Lattice parameter c and mean nearest-neighbour distance for a set of crystals of the WC type

The table below lists the lattice parameter c and mean nearest-neighbour distance of 13 crystals of the WC type, all calculated at the SCAN level with GPAW.

```json
[
  {"crystal": "MgAl", "c (Å)": 4.832, "mean nearest-neighbour distance (Å)": 2.98},
  {"crystal": "IrRu", "c (Å)": 4.299, "mean nearest-neighbour distance (Å)": 2.65},
  {"crystal": "RhRu", "c (Å)": 4.292, "mean nearest-neighbour distance (Å)": 2.65},
  {"crystal": "CuIr", "c (Å)": 4.283, "mean nearest-neighbour distance (Å)": 2.63},
  {"crystal": "LiIr", "c (Å)": 4.362, "mean nearest-neighbour distance (Å)": 2.61},
  {"crystal": "NbP", "c (Å)": 3.322, "mean nearest-neighbour distance (Å)": 2.54},
  {"crystal": "TaP", "c (Å)": 3.304, "mean nearest-neighbour distance (Å)": 2.52},
  {"crystal": "MoP", "c (Å)": 3.181, "mean nearest-neighbour distance (Å)": 2.45},
  {"crystal": "WP", "c (Å)": 3.188, "mean nearest-neighbour distance (Å)": 2.45},
  {"crystal": "MnFe", "c (Å)": 3.895, "mean nearest-neighbour distance (Å)": 2.41},
  {"crystal": "NbN", "c (Å)": 2.867, "mean nearest-neighbour distance (Å)": 2.22},
  {"crystal": "MoC", "c (Å)": 2.814, "mean nearest-neighbour distance (Å)": 2.19},
  {"crystal": "SiC", "c (Å)": 2.557, "mean nearest-neighbour distance (Å)": 2.08}
]
```

- At 4.832 Å, the lattice parameter c of MgAl is the largest in the table, whereas that of SiC, at 2.557 Å, is the smallest.
- The mean nearest-neighbour distance and the lattice parameter c broadly rise together: where the one is larger, the other is usually larger as well.
- The tendency does not hold for RhRu and LiIr. Although the mean nearest-neighbour distance of RhRu is larger (2.65 Å as against 2.61 Å), its lattice parameter c of 4.292 Å is smaller than the 4.362 Å of LiIr.
- Those crystals that contain iridium, 3 in number, average 4.315 Å in lattice parameter c, whereas the rest average 3.425 Å.